# Band gap and refractive index for a set of crystals of three elements

I ran PBE+U calculations in the unnamed plane-wave code for 7 crystals of three elements, and the table below gives the band gap and refractive index that came out of them. I should add that the structures used here had already been relaxed with PBEsol.

| crystal | structure | band gap (eV) | long-wavelength refractive index |
|---|---|---|---|
| SrTiO3 | P4mm | 2.4 | 2.358 |
| Zr3HfO8 | Amm2 | 4.1 | 2.329 |
| PbTiO3 | P4mm | 2.3 | 2.587 |
| TiGeO3 | P4mm | 1.8 | 2.433 |
| HfTi3O8 | Amm2 | 3.2 | 2.373 |
| BaTiO3 | P4mm | 2.3 | 2.375 |
| CaTiO3 | P4mm | 2.8 | 2.256 |

No crystal in the table has a refractive index above that of PbTiO3, which is 2.587, or below that of CaTiO3, which is 2.256. The band gap and the refractive index broadly run against each other here, so that a larger band gap usually comes with a lower refractive index. Zr3HfO8 and CaTiO3 go against the trend. With a band gap of 4.1 eV, Zr3HfO8 lies above CaTiO3 at 2.8 eV, while its refractive index is higher, at 2.329 against 2.256.